**Crystals of space group P-6m2 that contain hydrogen: lattice parameter c and density of states near the Fermi level**

The following table brings together 6 crystals of space group P-6m2 that contain hydrogen, with lattice parameter c and density of states near the Fermi level for each, as calculated with LDA in the program GPAW 26.7.0.

| crystal | c (Å) | DOS within 0.2 eV of the Fermi level (states/eV per atom) |
|---|---|---|
| CaScGeH | 4.182 | 0.140 |
| CaSnH4 | 4.940 | 0.090 |
| CaYGeH | 4.377 | 0.128 |
| Zn2PH | 4.592 | 0.083 |
| CaPbH4 | 5.117 | 0.060 |
| CaGeH4 | 4.725 | 0.095 |

- There is a general trend linking the two properties. Crystals whose lattice parameter c is larger mostly have a density of states near the Fermi level that is lower.
- The comparison between CaSnH4 and Zn2PH breaks the pattern. The lattice parameter c is 4.940 Å for CaSnH4 and 4.592 Å for Zn2PH, but the density of states near the Fermi level of CaSnH4, 0.090 states/eV per atom, is higher than the 0.083 states/eV per atom found for Zn2PH.
- The series CaGeH4 0.095 states/eV per atom, CaSnH4 0.090 states/eV per atom, CaPbH4 0.060 states/eV per atom shows how the density of states near the Fermi level decreases step by step as one element is swapped for its heavier group neighbours.